### Results for crystals that contain selenium: mean nearest-neighbour distance and maximum zone-centre phonon frequency without LO shift

For 12 crystals that contain selenium, we calculated the mean nearest-neighbour distance and maximum zone-centre phonon frequency without LO shift with PET-MAD-S 1.6, using UPET. The results are collected in the table. Unlike the other columns, the mean atomic mass comes straight from the formula and not from the calculations. Whether all of these crystals can be made is not something these calculations can show. Some exist only as computed structures.

| crystal | mean nearest-neighbour distance (Å) | mean atomic mass (u) | max. phonon at Γ, no LO shift (cm⁻¹) |
|---|---|---|---|
| Hg2PbTeSe2 (Immm) | 2.86 | 149.0 | 141.9 |
| Sc4Te2Se (R-3m) | 2.84 | 73.4 | 238.2 |
| Ge3SnSe4 (C2/m) | 2.76 | 81.6 | 173.3 |
| Hg4Te3Se (I-42m) | 2.76 | 158.0 | 152.7 |
| ZnGeSe2 (R-3m) | 2.71 | 74.0 | 198.1 |
| HfTiSe4 (Imma) | 2.59 | 90.4 | 281.9 |
| TaBiSe4 (I4_1/a) | 2.52 | 117.6 | 248.2 |
| ZnCu2GeTe2Se2 (P1) | 2.46 | 84.8 | 228.2 |
| Mg2ZnSeS2 (Cm) | 2.40 | 42.8 | 352.0 |
| In2Cu2Se3S (C2) | 2.39 | 78.2 | 290.5 |
| WSe3 (P-42_1m) | 2.30 | 105.2 | 357.0 |
| YGaH2Se2 (Pmm2) | 2.25 | 53.1 | 1166.2 |

The largest mean nearest-neighbour distance in the table belongs to Hg2PbTeSe2 and the smallest mean nearest-neighbour distance to YGaH2Se2. If you compare the maximum zone-centre phonon frequency without LO shift and the mean nearest-neighbour distance column, you will see that a higher maximum zone-centre phonon frequency without LO shift mostly goes with a smaller mean nearest-neighbour distance.

Sc4Te2Se and ZnGeSe2 go against this tendency. The maximum zone-centre phonon frequency without LO shift is 238.2 cm⁻¹ for Sc4Te2Se and 198.1 cm⁻¹ for ZnGeSe2, so it is higher for Sc4Te2Se, but the mean nearest-neighbour distance of Sc4Te2Se is larger: 2.84 Å compared with 2.71 Å. The tendency is broken once more by HfTiSe4 and ZnCu2GeTe2Se2. Although the maximum zone-centre phonon frequency without LO shift of HfTiSe4 is higher (281.9 cm⁻¹ against 228.2 cm⁻¹), the mean nearest-neighbour distance of HfTiSe4 is larger, with 2.59 Å against 2.46 Å.